# Electron affinity, minimum direct gap and ionisation energy of films with (11-20) faces

Calculated values of electron affinity, minimum direct gap and ionisation energy are given below for 11 films with (11-20) faces. All were obtained with PBE+D4 using CP2K. The crystal structures were relaxed beforehand with PBEsol.

```
crystal            crystal structure   film  electron affinity (eV)  minimum direct gap (eV)  ionisation energy (eV)
InCuO2(11-20)               P6_3/mmc  5.0 Å                     4.3                     0.21                     4.5
AlInTeC(11-20)                   R3m  7.1 Å                     4.1                     0.57                     4.6
GaInSb2(11-20)                   R3m  8.9 Å                     3.8                     0.93                     4.5
Ga2InSb2As(11-20)               P3m1  8.6 Å                     3.8                     0.94                     4.6
GaBP2(11-20)                    P3m1  3.5 Å                     4.4                     1.35                     5.7
In2AsN(11-20)                   P3m1  3.9 Å                     3.7                     1.43                     5.1
CaSb2O6(11-20)                 P-31m  5.3 Å                     5.5                     1.75                     7.2
Ga2AsP(11-20)                   P3m1  3.9 Å                     3.7                     1.89                     5.6
LiAgF2(11-20)               P6_3/mmc  4.4 Å                     4.1                     2.08                     6.2
Mg3Te2S(11-20)                  P3m1  4.4 Å                     3.3                     2.66                     5.9
CdZnS2(11-20)                   P3m1  3.9 Å                     3.5                     2.76                     6.3
```

Crystals with a higher ionisation energy tend to have a larger minimum direct gap as well. This tendency is not followed by CaSb2O6(11-20) and Mg3Te2S(11-20). Although CaSb2O6(11-20) has the higher ionisation energy (7.2 eV against 5.9 eV), its minimum direct gap is smaller (1.75 eV against 2.66 eV). Of all entries, the minimum direct gap is largest for CdZnS2(11-20) (2.76 eV) and smallest for InCuO2(11-20) (0.21 eV).